The table lists the gap between filled and empty levels and maximum atomic spin moment of 6 point defects in crystals that contain tellurium, calculated with B3LYP in VASP. All structures were first relaxed with PBEsol.

```
crystal     crystal structure                                                              defect  gap between filled and empty levels (eV)  max. spin moment of an atom (μB)
MgZnHg3Te5               Imm2                          Hg vacancy (site 1 of 3), cell of 29 atoms                                     0.000                              0.00
K3SbTe4                 I-43m                                          As-doped, cell of 32 atoms                                     0.340                              0.56
HgCdTe2                   R3m                                        Hg vacancy, cell of 27 atoms                                     0.428                              0.15
CsGdCdTe3                Cmcm                                          Sb-doped, cell of 36 atoms                                     0.781                              6.86
MgMn3Te4                P-4m2                          Mn vacancy (site 1 of 2), cell of 31 atoms                                     0.898                              4.30
Cd2TeS                   P3m1  Mn-doped, +3% biaxial strain in the (0001) plane, cell of 36 atoms                                     1.472                              4.43
```

The largest maximum atomic spin moment belongs to Sb-doped CsGdCdTe3, at 6.86 μB. The smallest belongs to the Hg vacancy in MgZnHg3Te5, at 0.00 μB. Maximum atomic spin moment and gap between filled and empty levels mostly rise together: a larger maximum atomic spin moment usually means a larger gap between filled and empty levels. Counterexample: As-doped K3SbTe4 and the Hg vacancy in HgCdTe2. Maximum atomic spin moment: 0.56 μB and 0.15 μB. Gap between filled and empty levels: 0.340 eV and 0.428 eV. So As-doped K3SbTe4 has the larger maximum atomic spin moment and yet the smaller gap between filled and empty levels.